## Point defects in crystals that contain sulfur: calculated outward shift of the neighbours, maximum shift of a host atom and maximum gap near the Fermi level

The table below lists the outward shift of the neighbours, maximum shift of a host atom and maximum gap near the Fermi level of 14 point defects in crystals that contain sulfur, calculated at the PBEsol level with VASP.

```
crystal        crystal structure                                                                 defect  mean outward shift of neighbours (Å)  max. shift of a host atom (Å)  max. gap near the Fermi level (eV)
BaCSNCl                   P2_1/m                                            S vacancy, cell of 29 atoms                                −0.226                          0.672                               4.120
MgAl2S4                     Pnma                                    Al-on-Mg antisite, cell of 28 atoms                                −0.065                          0.089                               2.761
Mg2Zn3S5                     R3m                      Zn-on-Mg antisite (site 2 of 2), cell of 30 atoms                                −0.087                          0.091                               2.233
Sr3Sc2Cu2S2O5             I4/mmm                            Sr vacancy (12-fold site), cell of 27 atoms                                 0.101                          0.217                               2.208
CdS                          R3m  S vacancy, −0.75% biaxial strain in the (111) plane, cell of 31 atoms                                −0.312                          0.575                               1.754
MgSc2S4                   spinel                                    Sc-on-Mg antisite, cell of 28 atoms                                −0.006                          0.043                               1.651
AlCuS2                     I-42d                                    Al-on-Cu antisite, cell of 32 atoms                                 0.025                          0.086                               1.621
Zn3SeS2                      R3m                              S vacancy (site 4 of 4), cell of 35 atoms                                −0.234                          0.562                               1.406
HfSeS                          –                              S-on-Se antisite, sheet, cell of 36 atoms                                −0.018                          0.024                               1.045
Zn3HgS4                     P3m1                              S vacancy (site 6 of 8), cell of 47 atoms                                −0.205                          0.624                               0.848
Cd3SeS2                     Imm2                                     S-on-Se antisite, cell of 30 atoms                                −0.087                          0.088                               0.800
Cu8SO3                     P-42m                              O vacancy (site 2 of 2), cell of 23 atoms                                −0.297                          0.353                               0.559
Hf2SnS6                        –      Sn-on-S antisite (next to 2 Hf and 1 Sn), sheet, cell of 27 atoms                                 0.182                          0.593                               0.388
SnSeS                       Imma                                     S-on-Se antisite, cell of 24 atoms                                −0.013                          0.027                               0.324
```

Of all entries, the S vacancy in BaCSNCl shows the largest maximum gap near the Fermi level, 4.120 eV, and the S-on-Se antisite in SnSeS the smallest, 0.324 eV. The data do not reveal a clear dependence of the maximum shift of a host atom on the maximum gap near the Fermi level.